The table below lists longitudinal speed of sound and elastic constant C11 for 16 crystals that contain carbon, all calculated with PBEsol in GPAW.

```
crystal    structure  longitudinal speed of sound (km/s)  C11 (GPa)
HfWC            P3m1                                 5.2     440.87
HfSiC2        P6_3mc                                 5.8     288.32
HfSiC2          P3m1                                 5.9     286.50
Si2Ge2SnC       P3m1                                 5.9     171.92
Y6AlGaC2       Fm-3m                                 6.0     184.18
Sc3InC         Pm-3m                                 6.9     233.89
Ta2NbC3        P-3m1                                 7.2     619.42
LiC         I4_1/acd                                 7.7      76.20
Si3PbC4         P3m1                                 7.8     373.53
Al4SeC2S         I-4                                 7.8     168.89
TaNb2C3        P-3m1                                 7.8     611.89
GeC         wurtzite                                 8.2     414.32
TiCO4          F-43m                                 9.4     169.71
CO2         P4_12_12                                10.0     350.33
SiCO4          F-43m                                11.4     239.23
SiC7           P-43m                                15.3     724.16
```

We could not find any clear link between elastic constant C11 and longitudinal speed of sound in these results. The highest longitudinal speed of sound in the table belongs to SiC7, at 15.3 km/s, and the lowest to HfWC, at 5.2 km/s. Averaged over the 3 crystals that contain hafnium, the longitudinal speed of sound is 5.6 km/s. The others average 8.6 km/s.